Using UPET 0.3.1 at the PET-OMAD-S level, we obtained the transverse speed of sound, maximum zone-centre phonon frequency without LO shift, lattice parameter a and minimum optical phonon frequency of 8 crystals with the antifluorite structure, as listed below.

```
crystal  transverse speed of sound (km/s)  max. phonon at Γ, no LO shift (cm⁻¹)   a (Å)  min. optical phonon at Γ (cm⁻¹)
Ca2Ge                                 2.5                                   182  7.1121                            156.1
In2Cd                                 0.8                                   114  6.8295                             88.5
K2O                                   2.3                                   196  6.3323                            153.3
In2Rh                                 1.8                                   163  6.2935                            143.3
Ga2Pt                                 1.6                                   171  5.9193                            169.4
Zn2Si                                 1.3                                   233  5.8156                            132.8
Pd2Si                                 2.0                                   320  5.6505                            195.7
Be2C                                  9.3                                   688  4.3148                            653.6
```

Among the crystals listed, the highest transverse speed of sound is found for Be2C, at 9.3 km/s, while In2Cd has the lowest, at 0.8 km/s. With few exceptions, the transverse speed of sound is higher where the minimum optical phonon frequency is higher. For Ga2Pt and K2O, the trend does not hold: the minimum optical phonon frequency is 169.4 cm⁻¹ for Ga2Pt and 153.3 cm⁻¹ for K2O, whereas the transverse speed of sound is 1.6 km/s and 2.3 km/s, respectively, so the transverse speed of sound of Ga2Pt is lower.